This section collects density of states near the Fermi level and mean nearest-neighbour distance for 14 crystals that contain silicon. The values are results of LDA calculations carried out with CP2K 2026.2.

```
crystal         structure  DOS within 0.2 eV of the Fermi level (states/eV per atom)  mean nearest-neighbour distance (Å)
ZrCuSi2            P4/nmm                                                        0.4                                 2.51
Si7C                   R3                                                        0.1                                 2.06
Ti3Co3Si2Ge         P-62m                                                        0.7                                 2.37
Si4Ge2SnC3           P3m1                                                        0.2                                 2.08
TiVSi4               F222                                                        0.3                                 2.46
ZrSi4Ge2C3            R3m                                                        0.3                                 2.08
Si5GeC4                Cm                                                        0.1                                 1.83
MgSi2GeP4             I-4                                                        0.2                                 2.30
Si2Sn        antifluorite                                                        0.6                                 2.78
SiSnPbC               R3m                                                        0.3                                 2.20
ZrCo2Si2           I4/mmm                                                        0.5                                 2.33
Ti2Si3Ge               C2                                                        0.4                                 2.52
Si2Ge3Sn2C           Amm2                                                        0.1                                 2.23
Zr2Si              I4/mcm                                                        0.5                                 2.72
```

When the crystals are compared pairwise, the one with the larger mean nearest-neighbour distance mostly has the higher density of states near the Fermi level too. Against this trend, Ti2Si3Ge has a larger mean nearest-neighbour distance than Ti3Co3Si2Ge (2.52 Å versus 2.37 Å), and still the density of states near the Fermi level of Ti2Si3Ge is lower: 0.4 states/eV per atom against 0.7 states/eV per atom. The largest mean nearest-neighbour distance in the table belongs to Si2Sn, at 2.78 Å, and the smallest to Si5GeC4, at 1.83 Å. A similar mean nearest-neighbour distance does not imply a similar density of states near the Fermi level here. For MgSi2GeP4 the mean nearest-neighbour distance is 2.30 Å and the density of states near the Fermi level 0.2 states/eV per atom, for ZrCo2Si2 the mean nearest-neighbour distance is 2.33 Å and the density of states near the Fermi level 0.5 states/eV per atom.